We calculated the elastic constant C12 and shear modulus of 20 crystals of three elements with LDA. The calculations were run in SIESTA 5.4.2. The results are in the table. The mean atomic mass is fixed by the formula. The calculations do not change it.

```json
[
  {"crystal": "AlBN2", "structure": "P3m1", "C12 (GPa)": 159.0, "shear modulus (GPa)": 159.9, "mean atomic mass (u)": 16.5},
  {"crystal": "Mn2FeSb", "structure": "F-43m", "C12 (GPa)": 191.7, "shear modulus (GPa)": 87.1, "mean atomic mass (u)": 71.9},
  {"crystal": "VIrSi", "structure": "half-Heusler", "C12 (GPa)": 185.2, "shear modulus (GPa)": 80.9, "mean atomic mass (u)": 90.4},
  {"crystal": "TiAlCu2", "structure": "Heusler", "C12 (GPa)": 140.6, "shear modulus (GPa)": 68.2, "mean atomic mass (u)": 50.5},
  {"crystal": "MgNi2Sn", "structure": "Heusler", "C12 (GPa)": 126.9, "shear modulus (GPa)": 59.2, "mean atomic mass (u)": 65.1},
  {"crystal": "WSeS", "structure": "R3m", "C12 (GPa)": 50.5, "shear modulus (GPa)": 49.5, "mean atomic mass (u)": 98.3},
  {"crystal": "NbPbO3", "structure": "cubic perovskite", "C12 (GPa)": 124.3, "shear modulus (GPa)": 44.4, "mean atomic mass (u)": 69.6},
  {"crystal": "Li2AlPt", "structure": "F-43m", "C12 (GPa)": 85.6, "shear modulus (GPa)": 43.4, "mean atomic mass (u)": 59.0},
  {"crystal": "MoTeS", "structure": "R3m", "C12 (GPa)": 51.1, "shear modulus (GPa)": 42.4, "mean atomic mass (u)": 85.2},
  {"crystal": "TaMoS4", "structure": "P-6m2", "C12 (GPa)": 68.2, "shear modulus (GPa)": 42.0, "mean atomic mass (u)": 67.5},
  {"crystal": "ReTeS", "structure": "P6_3mc", "C12 (GPa)": 45.4, "shear modulus (GPa)": 37.6, "mean atomic mass (u)": 115.3},
  {"crystal": "Li2AuPd", "structure": "Heusler", "C12 (GPa)": 87.4, "shear modulus (GPa)": 36.9, "mean atomic mass (u)": 79.3},
  {"crystal": "PbSnS2", "structure": "R-3m", "C12 (GPa)": 32.0, "shear modulus (GPa)": 36.7, "mean atomic mass (u)": 97.5},
  {"crystal": "LiGa2Pd", "structure": "Heusler", "C12 (GPa)": 99.1, "shear modulus (GPa)": 31.9, "mean atomic mass (u)": 63.2},
  {"crystal": "AlIn2As3", "structure": "P-3m1", "C12 (GPa)": 55.6, "shear modulus (GPa)": 27.2, "mean atomic mass (u)": 80.2},
  {"crystal": "Bi4Te3Se3", "structure": "R-3m", "C12 (GPa)": 26.1, "shear modulus (GPa)": 26.5, "mean atomic mass (u)": 145.6},
  {"crystal": "Li2CdSn", "structure": "Heusler", "C12 (GPa)": 43.5, "shear modulus (GPa)": 26.3, "mean atomic mass (u)": 61.2},
  {"crystal": "Ga2TeS", "structure": "R-3m", "C12 (GPa)": 53.2, "shear modulus (GPa)": 24.7, "mean atomic mass (u)": 74.8},
  {"crystal": "GaInSe2", "structure": "P6_3mc", "C12 (GPa)": 28.5, "shear modulus (GPa)": 18.4, "mean atomic mass (u)": 85.6},
  {"crystal": "Hg3SeS2", "structure": "P3m1", "C12 (GPa)": 59.7, "shear modulus (GPa)": 10.8, "mean atomic mass (u)": 124.1}
]
```

In the table, the elastic constant C12 ranges from 26.1 GPa for Bi4Te3Se3 to 191.7 GPa for Mn2FeSb. So Mn2FeSb has the highest elastic constant C12 and Bi4Te3Se3 the lowest elastic constant C12. There is a trend in the table. Crystals with a higher shear modulus tend to have a higher elastic constant C12. WSeS and LiGa2Pd go against this trend. The shear modulus of WSeS is higher (49.5 GPa against 31.9 GPa). But its elastic constant C12 is lower (50.5 GPa against 99.1 GPa). The 4 crystals that contain selenium have a mean elastic constant C12 of 41.2 GPa. For the rest, the mean is 96.8 GPa.